The bulk modulus, formation energy, volume per atom and maximum zone-centre phonon frequency without LO shift of crystals of space group R3m as calculated

This table holds calculated bulk modulus, formation energy, volume per atom and maximum zone-centre phonon frequency without LO shift for 10 crystals of space group R3m. I ran the calculations in UPET at the PET-MAD-S 1.6 level.

| crystal | bulk modulus (GPa) | formation energy (eV/atom) | volume per atom (Å³) | max. phonon at Γ, no LO shift (cm⁻¹) |
|---|---|---|---|---|
| TiTa2NbN4 | 239 | -1.2990 | 10.49 | 588.94 |
| Zn3Hg2Se2S3 | 60 | -0.6318 | 23.29 | 329.59 |
| GaIn6P7 | 66 | -0.3785 | 24.94 | 360.97 |
| AlB4P5 | 141 | -0.3714 | 13.12 | 785.00 |
| InSiP | 70 | -0.1861 | 23.73 | 465.41 |
| Ga4SbAs4N | 67 | -0.1773 | 21.75 | 488.09 |
| ZnSnSbAs | 47 | -0.1526 | 28.25 | 227.35 |
| AlB4As5 | 109 | -0.0588 | 15.35 | 672.64 |
| AlB4Sb5 | 85 | 0.3067 | 20.01 | 589.28 |
| SiPb3 | 38 | 0.3467 | 35.72 | 284.98 |

In most pairs of crystals, the one with the higher bulk modulus has the smaller volume per atom. The tendency does not hold for GaIn6P7 and Zn3Hg2Se2S3. The bulk modulus of GaIn6P7 is higher (66 GPa against 60 GPa), but its volume per atom (24.94 Å³) is larger than that of Zn3Hg2Se2S3 (23.29 Å³).